**Computed surface energy, mean nearest-neighbour distance and band gap, films with (001) faces**

Below are surface energy, mean nearest-neighbour distance and band gap of 13 films with (001) faces. All values come from r2SCAN calculations run in GPAW.

```
crystal,crystal structure,film,surface energy (J/m²),mean nearest-neighbour distance (Å),band gap (eV)
BaCl2(001),Pnma,4.7 Å,0.2,3.051,6.3
CsI(001),rock salt,15.6 Å,0.1,3.861,4.5
MgO(001),rock salt,4.2 Å,1.1,2.104,4.0
CaSe(001),rock salt,11.8 Å,0.4,2.938,2.7
BaS(001),rock salt,16.1 Å,0.4,3.170,2.4
BaSe(001),rock salt,16.7 Å,0.3,3.288,2.3
AgCl(001),rock salt,8.2 Å,0.2,2.750,1.6
Cu(001),fcc,5.5 Å,1.7,2.509,0.0
TiC(001),rock salt,6.4 Å,1.8,2.128,0.0
HfTa2Si6(001),C222,19.9 Å,2.5,2.587,0.0
W2MoSi6(001),C222,19.8 Å,2.1,2.521,0.0
Zr(001),fcc,8.9 Å,1.5,3.086,0.0
RhTe2(001),Pa-3,12.9 Å,0.4,2.633,0.0
```

As a rule, though not without exceptions, a crystal with a higher surface energy has a smaller band gap. The comparison between MgO(001) and AgCl(001) breaks the pattern. The surface energy is 1.1 J/m² for MgO(001) and 0.2 J/m² for AgCl(001), but the band gap of MgO(001), 4.0 eV, is larger than the 1.6 eV found for AgCl(001).